Below are the band gaps of 8 crystals of space group Imm2 that contain arsenic. These were computed, not measured. We used rSCAN as run in VASP. Before these calculations, the structures were relaxed with PBEsol. The mean atomic mass in the table followed directly from each formula.

| crystal | mean atomic mass (u) | band gap (eV) |
|---|---|---|
| GaIn4As5 | 90.4 | 0.179 |
| AlIn2SbAs2 | 88.0 | 0.408 |
| Ga2InAs2P | 72.5 | 0.764 |
| Al2Ga3As5 | 63.8 | 1.479 |
| Al3SbAs2 | 58.8 | 1.339 |
| AlGa2InAsP3 | 56.1 | 1.203 |
| Al4GaAs5 | 55.2 | 1.778 |
| Al5As2P3 | 37.8 | 1.767 |

A larger band gap generally went with a lower mean atomic mass. This was a tendency, not a strict rule. Al2Ga3As5 went against this. Its band gap was larger than that of AlGa2InAsP3 (1.479 eV against 1.203 eV). Yet its mean atomic mass was higher: 63.8 u against 56.1 u.

The mean band gap was 0.639 eV for the 4 crystals that contain indium. It was 1.591 eV for all other crystals. The largest band gap belonged to Al4GaAs5. It came to 1.778 eV. The smallest belonged to GaIn4As5, at 0.179 eV.